## Calculated substitution energy and gap between filled and empty levels of barium-doped crystals

We calculated the substitution energy and gap between filled and empty levels for 10 barium-doped crystals with r2SCAN in the unnamed plane-wave code, and the results are listed below.

| crystal | crystal structure | defect | substitution energy (eV) | gap between filled and empty levels (eV) |
|---|---|---|---|---|
| LaYO3 | R32 | Ba-doped, cell of 30 atoms | 4.698 | 0.000 |
| SrSiO3 | cubic perovskite | Ba-doped, cell of 40 atoms | 1.523 | 3.563 |
| ZrO2 | P4_2/nmc | Ba-doped, cell of 48 atoms | 6.940 | 4.264 |
| SrHfO3 | I4/mcm | Ba-doped, cell of 40 atoms | 0.105 | 4.643 |
| LaN3O6 | R3m | Ba-doped, cell of 50 atoms | 2.954 | 0.000 |
| LaTaO4 | Cmc2_1 | Ba-doped, cell of 24 atoms | 4.103 | 0.370 |
| SrTe | rock salt | Ba-doped, cell of 32 atoms | -0.048 | 2.156 |
| KPd2O3 | R-3m | Ba-doped, cell of 48 atoms | -1.822 | 0.000 |
| SrGa2Te4 | Cccm | Ba-doped, cell of 28 atoms | -0.386 | 0.807 |
| SrMoO4 | I4_1/a | Ba-doped, cell of 48 atoms | 0.244 | 4.193 |

Of all the crystals in the table, Ba-doped ZrO2 has the highest substitution energy, 6.940 eV, and Ba-doped KPd2O3 has the lowest, -1.822 eV. The substitution energy does not follow the gap between filled and empty levels in any clear way for these crystals. For Ba-doped ZrO2, the gap between filled and empty levels is 4.264 eV and the substitution energy is 6.940 eV. For Ba-doped SrMoO4, the gap between filled and empty levels is close at 4.193 eV, but the substitution energy is clearly different at 0.244 eV. If you take only the 5 crystals that contain strontium, their substitution energy averages 0.288 eV, compared with 3.375 eV for the rest. We treat every defect as neutral, with energies given for atoms exchanged with the pure elements.